## Calculated density, formation energy, Poisson's ratio and shear modulus of crystals that contain calcium

Here we collect calculated values of the density, formation energy, Poisson's ratio and shear modulus for 12 crystals that contain calcium. Every value comes from SevenNet-0+D3(BJ) calculations run in SevenNet.

```
crystal,structure,density (g/cm³),formation energy (eV/atom),Poisson's ratio,shear modulus (GPa)
BaSrCa2F8,P2/m,4.0,-3.928,0.3295,27.08
SrCaHf2O6,P4/mmm,7.0,-3.426,0.2771,88.82
SrCaZr2O6,Cmmm,4.9,-3.313,0.2597,86.82
Ca2HfSnO6,C2/m,6.2,-2.959,0.2905,75.85
CaHfTiPbO6,Pm,7.1,-2.919,0.3132,48.04
CaZrI2O2,P4mm,5.3,-2.610,0.2160,23.83
ThCaBr6,Pmma,5.4,-2.111,0.3202,10.64
ThCa2HfBr12,Pmm2,5.3,-1.945,0.3124,10.18
Ca4SbAsO,I4mm,3.8,-1.766,0.3057,23.21
BaCaW2S8,I-4,4.3,-1.117,0.4339,5.46
CaWS4,I4_1/a,4.2,-1.060,0.3707,10.92
Sr2CaGa3Ge3H3,R3,4.9,-0.530,0.3479,16.07
```

As a general trend, a crystal with a higher shear modulus tends to have a lower formation energy. The trend does not hold for Sr2CaGa3Ge3H3 and ThCa2HfBr12. Although the shear modulus of Sr2CaGa3Ge3H3 is higher (16.07 GPa against 10.18 GPa), its formation energy of -0.530 eV/atom is higher than the -1.945 eV/atom of ThCa2HfBr12. The 6 crystals that contain oxygen have a mean shear modulus of 57.76 GPa, the others a mean of 13.39 GPa.